This table reports the change in volume per atom, substitution energy and distance to the site's neighbours of 13 point defects in crystals that contain hafnium, calculated with r2SCAN using the unnamed code.

```json
[
  {"crystal": "HfMoCN", "crystal structure": "P3m1", "defect": "Zr-doped, cell of 36 atoms", "change in volume (%)": 0.20, "substitution energy (eV)": 0.0, "mean distance to neighbours (Å)": 2.3327},
  {"crystal": "Zr4Hf3N7", "crystal structure": "C2/m", "defect": "O-doped, cell of 28 atoms", "change in volume (%)": 0.03, "substitution energy (eV)": -1.4, "mean distance to neighbours (Å)": 2.3488},
  {"crystal": "HfCo2Sn", "crystal structure": "Heusler", "defect": "Fe-doped, cell of 32 atoms", "change in volume (%)": -0.16, "substitution energy (eV)": 0.9, "mean distance to neighbours (Å)": 2.6808},
  {"crystal": "La2MgHfO6", "crystal structure": "P2_1/c", "defect": "N-doped, cell of 40 atoms", "change in volume (%)": 0.48, "substitution energy (eV)": 5.6, "mean distance to neighbours (Å)": 2.1467},
  {"crystal": "HfO2", "crystal structure": "Pca2_1", "defect": "F-doped, cell of 24 atoms", "change in volume (%)": 1.03, "substitution energy (eV)": 2.4, "mean distance to neighbours (Å)": 2.2780},
  {"crystal": "HfGaNi", "crystal structure": "P-62m", "defect": "Zn-doped, cell of 27 atoms", "change in volume (%)": -0.11, "substitution energy (eV)": 0.6, "mean distance to neighbours (Å)": 2.5345},
  {"crystal": "Hf3TiC2N2", "crystal structure": "P4mm", "defect": "Cl-doped, cell of 32 atoms", "change in volume (%)": 3.07, "substitution energy (eV)": 2.6, "mean distance to neighbours (Å)": 2.5195},
  {"crystal": "HfTa2C3", "crystal structure": "Immm", "defect": "P-doped, cell of 30 atoms", "change in volume (%)": 2.98, "substitution energy (eV)": 1.9, "mean distance to neighbours (Å)": 2.4239},
  {"crystal": "ZrHf3C4", "crystal structure": "Pmmm", "defect": "V-doped, cell of 32 atoms", "change in volume (%)": -2.00, "substitution energy (eV)": 1.9, "mean distance to neighbours (Å)": 2.2437},
  {"crystal": "HfTa4C5", "crystal structure": "R-3m", "defect": "Nb-doped, cell of 40 atoms", "change in volume (%)": -0.49, "substitution energy (eV)": 1.0, "mean distance to neighbours (Å)": 2.2697},
  {"crystal": "HfTiN2", "crystal structure": "P-6m2", "defect": "W-doped, cell of 36 atoms", "change in volume (%)": 0.08, "substitution energy (eV)": 3.2, "mean distance to neighbours (Å)": 2.1480},
  {"crystal": "HfV2", "crystal structure": "cubic Laves", "defect": "W-doped, cell of 24 atoms", "change in volume (%)": 0.98, "substitution energy (eV)": -0.7, "mean distance to neighbours (Å)": 2.5960},
  {"crystal": "HfSiO4", "crystal structure": "I4_1/amd", "defect": "Cu-doped, cell of 48 atoms", "change in volume (%)": -0.44, "substitution energy (eV)": 13.8, "mean distance to neighbours (Å)": 2.2288}
]
```

Across the table, the substitution energy ranges from −1.4 eV for O-doped Zr4Hf3N7 to 13.8 eV for Cu-doped HfSiO4. Crystals with a higher substitution energy tend to have a smaller distance to the site's neighbours. An exception is Fe-doped HfCo2Sn: its substitution energy (0.9 eV) is higher than that of O-doped Zr4Hf3N7 (−1.4 eV), yet its distance to the site's neighbours, 2.6808 Å, is larger than that of O-doped Zr4Hf3N7 (2.3488 Å). A mean substitution energy of 7.3 eV is found for the 3 entries that contain oxygen, while the remaining entries give 1.0 eV.